Below are the effective hole mass, formation energy and mean nearest-neighbour distance of 18 crystals of space group Imm2 that contain antimony. The values come from r2SCAN calculations done in VASP 6.6.1, not from measurement.

```
crystal      hole mass (mₑ)  formation energy (eV/atom)  mean nearest-neighbour distance (Å)
Al3SbAsP              0.271                     −0.4913                                2.470
Al2GaSbP2             0.257                     −0.4721                                2.434
Al2InSbAs2            0.178                     −0.4149                                2.544
Ga5SbAs2P2            0.150                     −0.3964                                2.440
Al3Sb2As              0.219                     −0.3603                                2.538
Al2GaSb2P             0.193                     −0.3315                                2.475
AlGa2Sb2As            0.112                     −0.3053                                2.572
In3SbP2               0.081                     −0.2980                                2.599
Al2Ga3Sb4As           0.120                     −0.2704                                2.609
Al2InSb3              0.175                     −0.2506                                2.697
Al4GaSb5              0.173                     −0.2474                                2.670
AlIn2Sb3              0.098                     −0.2464                                2.729
Al2GaSb3              0.157                     −0.2448                                2.666
AlGa6Sb7              0.078                     −0.2332                                2.656
Ga3Sb2As5             0.350                     −0.2117                                2.487
B5SbAs2P2             0.245                     −0.0942                                2.048
B3SbAsP               0.228                      0.0113                                2.071
B5Sb3As2              0.218                      0.1978                                2.142
```

As a rule, the effective hole mass tends to be smaller where the mean nearest-neighbour distance is larger. An example that does not fit is Al2InSb3, whose mean nearest-neighbour distance (2.697 Å) is larger than that of AlGa2Sb2As (2.572 Å), although its effective hole mass (0.175 mₑ) is larger than that of AlGa2Sb2As (0.112 mₑ).